Computed surface energy and mean nearest-neighbour distance of films that contain sodium

We calculated the surface energy and mean nearest-neighbour distance of 15 films that contain sodium with PET-MAD-S 1.6. The runs were done in UPET 0.3.1. The table below collects the results.

\begin{tabular}{lrrrr}
\hline
crystal & crystal structure & film & surface energy (J/m²) & mean nearest-neighbour distance (Å) \\
\hline
Na3Ag2Cl5(11-20) & R-3m & 4.0 Å & 0.248 & 2.63 \\
Na3AsS4(001) & I-43m & 10.5 Å & 0.311 & 2.43 \\
Na4ZrCO6(100) & C2 & 4.7 Å & 0.643 & 1.81 \\
Na3Bi(110) & Fm-3m & 13.4 Å & 0.385 & 3.19 \\
NaBr(110) & rock salt & 6.4 Å & 0.346 & 2.92 \\
Na2Se3(110) & Cmc2\_1 & 5.8 Å & 0.190 & 2.60 \\
Na2Li2TeSe(11-20) & R3m & 11.8 Å & 0.301 & 2.74 \\
Na3YCl6(11-20) & R-3 & 14.1 Å & 0.312 & 2.64 \\
NaPF6(001) & Fm-3m & 11.7 Å & 0.161 & 1.69 \\
Na2CdCl4(010) & Pbam & 11.8 Å & 0.264 & 2.64 \\
NaNbO3(11-20) & R3c & 11.0 Å & 0.990 & 1.96 \\
NaCl(001) & rock salt & 14.0 Å & 0.200 & 2.78 \\
Na2SO4(010) & Fddd & 4.9 Å & 0.354 & 1.73 \\
RbNaF2(110) & P4/mmm & 7.9 Å & 0.044 & 2.44 \\
NaS(11-20) & P6\_3/mmc & 6.7 Å & 0.496 & 2.45 \\
\hline
\end{tabular}

The surface energy reaches its maximum of 0.990 J/m² for NaNbO3(11-20). Its minimum, 0.044 J/m², belongs to RbNaF2(110). The surface energy and the mean nearest-neighbour distance show no clear relation in this table. For the 3 crystals that contain oxygen, the surface energy averages 0.662 J/m². For the others, it averages 0.272 J/m².